# Table: density, volume per atom and formation energy for crystals that contain tantalum

We look at 15 crystals that contain tantalum in this table. The columns hold the density, volume per atom and formation energy. Every value was calculated with VASP 6.6.1 using LDA.

| crystal | structure | density (g/cm³) | volume per atom (Å³) | formation energy (eV/atom) |
|---|---|---|---|---|
| TiTaRu2 | P4/mmm | 12.34 | 14.5 | -0.52 |
| TaGa3 | I4/mmm | 10.80 | 15.0 | -0.24 |
| TaAlCo6 | P4/mmm | 10.75 | 10.8 | -0.29 |
| TaSiGe | Cm | 10.44 | 14.9 | -0.36 |
| Ta3VSi4 | Pmm2 | 9.93 | 14.8 | -0.33 |
| TaNi6Si4 | P-6m2 | 8.53 | 11.4 | -0.61 |
| Ta4Al11Pt | C222 | 8.24 | 15.3 | -0.38 |
| Ti2TaAl10W3 | P4mm | 7.63 | 14.9 | -0.21 |
| ZrTaSi4 | Pmma | 6.97 | 15.3 | -0.54 |
| LiTaO3 | C2/m | 6.84 | 11.5 | -2.98 |
| Ta3VSe10 | Pm | 6.27 | 26.2 | -0.35 |
| TaNbAg2O6 | Amm2 | 6.03 | 16.1 | -2.09 |
| K2TaNbO6 | R-3m | 5.99 | 12.4 | -3.01 |
| Li2TaVO6 | R3 | 5.93 | 9.6 | -2.84 |
| TaVSb2O10 | Cm | 5.80 | 13.0 | -2.21 |

For TiTaRu2 the density is 12.34 g/cm³. No crystal in the table goes above that. For TaVSb2O10 it is 5.80 g/cm³, and none goes below. The density and the formation energy tend to rise together in this table. A crystal with a higher density will most often have a higher formation energy. A few may break the pattern. The trend does not hold for every pair. Compare TiTaRu2 with Ti2TaAl10W3. The density of TiTaRu2 is 12.34 g/cm³, that of Ti2TaAl10W3 is 7.63 g/cm³. But the formation energy of TiTaRu2 is lower, at -0.52 eV/atom against -0.21 eV/atom. ZrTaSi4 and LiTaO3 have nearly equal density, 6.97 g/cm³ and 6.84 g/cm³. Yet for ZrTaSi4 the formation energy is -0.54 eV/atom, and for LiTaO3 it is -2.98 eV/atom. Split the table in two. The 5 crystals that contain oxygen have a mean density of 6.12 g/cm³. The others have a mean of 9.19 g/cm³.

Volumes from LDA are mostly slightly too small. As a result, the densities are slightly too high.